Calculated band gap and effective hole mass for crystals of three elements

For 8 crystals of three elements, r2SCAN calculations in VASP yield the band gap and effective hole mass shown in the table.

| crystal | structure | band gap (eV) | hole mass (mₑ) |
|---|---|---|---|
| CuBO2 | P2_1/c | 1.82 | 2.587 |
| KTaO3 | Fd-3m | 3.86 | 1.363 |
| In2AsP | Ima2 | 0.50 | 0.098 |
| SrAl2As2 | P6_3/mmc | 0.43 | 0.186 |
| Zn7HgTe8 | Pm | 1.27 | 0.237 |
| Te6Br2O11 | Cmcm | 3.00 | 1.105 |
| PbTiO3 | cubic perovskite | 1.94 | 0.452 |
| La2Se2S | P-3m1 | 2.16 | 0.428 |

The band gap and the effective hole mass mostly increase together across the table. Te6Br2O11 and CuBO2 go the other way. Te6Br2O11 has the larger band gap, 3.00 eV against 1.82 eV, and still its effective hole mass is smaller, 1.105 mₑ against 2.587 mₑ.